For 7 crystals that contain tantalum, the effective electron mass and effective hole mass were calculated with GLLB-SC in GPAW and collected in the table below. Before these calculations, all structures had been relaxed using PBE.

```
crystal         structure  electron mass (mₑ)  hole mass (mₑ)
TaFeSb       half-Heusler               0.378             1.0
Ta3NbO10             Pmm2               0.756             2.1
Li2TaNbO6             R-3               0.833             2.1
Li3TaTe4O12            P1               1.337             3.0
Li2TaAsO6              R3               0.698             2.9
KLiTa2O6               R3               0.761             1.9
NaLiTaNbO6             R3               1.691             4.3
```

The largest effective electron mass was calculated for NaLiTaNbO6, at 1.691 mₑ, and the smallest effective electron mass for TaFeSb, at 0.378 mₑ. A larger effective electron mass mostly went together with a larger effective hole mass. Compared with Li2TaAsO6, KLiTa2O6 had a larger effective electron mass, 0.761 mₑ against 0.698 mₑ, but a smaller effective hole mass, 1.9 mₑ against 2.9 mₑ, contrary to the tendency.